Crystals that contain oxygen: calculated minimum direct gap, mean nearest-neighbour distance and formation energy

The table lists the minimum direct gap, mean nearest-neighbour distance and formation energy of 14 crystals that contain oxygen, calculated with OFR2 in VASP.

```
crystal            minimum direct gap (eV)  mean nearest-neighbour distance (Å)  formation energy (eV/atom)
BaW2O6 (C2/m)                        1.399                                1.995                     -2.4264
KNbO3 (P4mm)                         2.495                                2.094                     -2.6572
Rb2O (rutile)                        0.321                                2.769                     -0.9240
Na2O (rutile)                        1.113                                2.261                     -1.1821
Ba2ScAl3O8 (P3)                      3.877                                1.919                     -3.1193
Ba2Al3InO8 (P3)                      3.034                                1.924                     -2.7723
Li2O (rutile)                        3.644                                1.882                     -1.7766
Sr2CaO3 (P-3m1)                      3.566                                2.494                     -2.8729
HfSiO4 (I4_1/amd)                    5.868                                1.711                     -3.2714
Sr2TaAlO6 (Fm-3m)                    3.686                                2.084                     -3.1899
Ba2TaBiO6 (C2/m)                     2.497                                2.163                     -2.6550
NaNbO3 (P4mm)                        2.644                                2.032                     -2.5904
Ba2Al3GaO8 (P3)                      3.954                                1.912                     -2.8920
Ba2TaAsO6 (Fm-3m)                    2.253                                2.192                     -2.5771
```

The largest mean nearest-neighbour distance in the table belongs to Rb2O (2.769 Å), the smallest to HfSiO4 (1.711 Å). Most crystals with a larger minimum direct gap show a smaller mean nearest-neighbour distance, although the pattern is not strict.

Compare Sr2CaO3 and BaW2O6: the minimum direct gap is 3.566 eV for Sr2CaO3 and 1.399 eV for BaW2O6, yet the mean nearest-neighbour distance of Sr2CaO3, 2.494 Å, is larger than that of BaW2O6, 1.995 Å. Sr2TaAlO6 and Ba2Al3InO8 also break the tendency: Sr2TaAlO6 has the larger minimum direct gap, 3.686 eV compared with 3.034 eV, while its mean nearest-neighbour distance of 2.084 Å is larger than the 1.924 Å of Ba2Al3InO8.